### Worked example on crystals of two elements: band gap, effective hole mass and effective electron mass

We calculated the band gap, effective hole mass and effective electron mass for 7 crystals of two elements with WC in SIESTA 5.4.2. The results are given in the table. The calculations started from structures that had been relaxed with r2SCAN. The column for mean atomic mass did not come from the calculations. It was worked out from the formula.

```
crystal	structure	band gap (eV)	hole mass (mₑ)	mean atomic mass (u)	electron mass (mₑ)
Li2S	Pn-3m	2.80	2.8	15	0.39
Cu2S	Pn-3m	1.53	0.5	53	0.23
Sr3P4	Fdd2	0.81	1.1	55	0.69
Sr2Si	Pnma	0.33	0.2	68	0.15
Sr3As4	Fdd2	0.61	1.0	80	0.33
Ag2S	Pn-3m	1.68	0.6	83	0.34
Sr2Ge	Pnma	0.39	0.2	83	0.11
```

On the whole, the effective electron mass was larger where the effective hole mass was larger. This did not hold for Li2S and Sr3P4. Although the effective hole mass was larger for Li2S (2.8 mₑ) than for Sr3P4 (1.1 mₑ), the effective electron mass of Li2S (0.39 mₑ) was smaller than that of Sr3P4 (0.69 mₑ). Reading down the column, we found the largest effective electron mass for Sr3P4 (0.69 mₑ) and the smallest effective electron mass for Sr2Ge (0.11 mₑ).